Below are 7 crystals that contain boron with their band gaps. The values come from G0W0@PBEsol calculations run in VASP. Relaxation of the structures was done earlier, using PBEsol. The mean atomic mass is taken from the formula of each crystal. It is not a result of the calculations.

```
crystal        band gap (eV)  mean atomic mass (u)
BC2N (P222_1)            3.5                    12
GaBP2 (P3m1)             1.0                    36
GaBSO2 (Ima2)            3.2                    29
GaBP2 (P-4m2)            1.1                    36
In2BN3 (P3m1)            0.9                    47
AlBAs2 (P3m1)            0.8                    47
B3BiO6 (C2)              5.8                    34
```

The mean atomic mass mostly runs against the band gap. A larger band gap usually comes with a lower mean atomic mass. Not every crystal fits. B3BiO6 has the larger band gap (5.8 eV, against 3.5 eV for BC2N) but the higher mean atomic mass (34 u, against 12 u).